### A table of substitution energy, distance to the site's neighbours and density of states near the Fermi level for point defects in crystals that contain lanthanum

The table below lists the substitution energy, distance to the site's neighbours and density of states near the Fermi level of 16 point defects in crystals that contain lanthanum, all calculated with PBEsol in the unnamed plane-wave code.

| crystal | crystal structure | defect | substitution energy (eV) | mean distance to neighbours (Å) | DOS within 0.4 eV of the Fermi level (states/eV per atom) |
|---|---|---|---|---|---|
| La2BiO2 | I4/mmm | S-doped, cell of 25 atoms | 4.16 | 2.616 | 0.187 |
| LaCuO3 | R-3c | S-doped, cell of 40 atoms | 3.05 | 2.123 | 0.276 |
| La3Ag4Sn4 | Immm | Sr-doped, cell of 33 atoms | 0.58 | 3.330 | 0.321 |
| Ba4LaRu3O12 | C2/m | Mn-doped, cell of 40 atoms | −2.06 | 1.927 | 0.378 |
| La2Al7Cu | P4mm | Ag-doped, cell of 40 atoms | 0.14 | 2.564 | 0.384 |
| La2AuPt3Si4 | C2 | Ge-doped, cell of 30 atoms | 0.40 | 2.503 | 0.412 |
| LaInCu2 | Heusler | Pd-doped, cell of 32 atoms | −0.73 | 2.958 | 0.462 |
| LaRhSi | P2_13 | Ge-doped, cell of 24 atoms | 0.29 | 2.386 | 0.471 |
| La4InTe3 | I4/mmm | Zn-doped, cell of 32 atoms | 0.77 | 3.148 | 0.568 |
| LaMnSi2 | Cmcm | Ce-doped, −1% biaxial strain in the (010) plane, cell of 32 atoms | 0.07 | 3.133 | 0.686 |
| Ba3LaAs2 | Immm | Pb-doped, cell of 30 atoms | 1.35 | 3.504 | 0.764 |
| LaAu | Cmcm | Cu-doped, −0.5% biaxial strain in the (001) plane, cell of 24 atoms | 1.40 | 3.084 | 0.850 |
| La5Sn3O | I4/mcm | S-doped, cell of 36 atoms | 2.97 | 2.662 | 0.868 |
| LaHg | P4/mmm | Al-doped, +3% biaxial strain in the (001) plane, cell of 32 atoms | 0.51 | 3.535 | 1.120 |
| La2Sb | I4/mmm | As-doped, cell of 30 atoms | −0.18 | 3.238 | 1.155 |
| La | fcc | Y-doped, cell of 36 atoms | 0.05 | 3.632 | 1.613 |

No clear connection between the substitution energy and the density of states near the Fermi level can be read from these values. Among the crystals, 4 contain oxygen. Their mean substitution energy is 2.03 eV, against 0.39 eV for the others. Of all the crystals in the table, S-doped La2BiO2 has the highest substitution energy, 4.16 eV, and Mn-doped Ba4LaRu3O12 the lowest, −2.06 eV.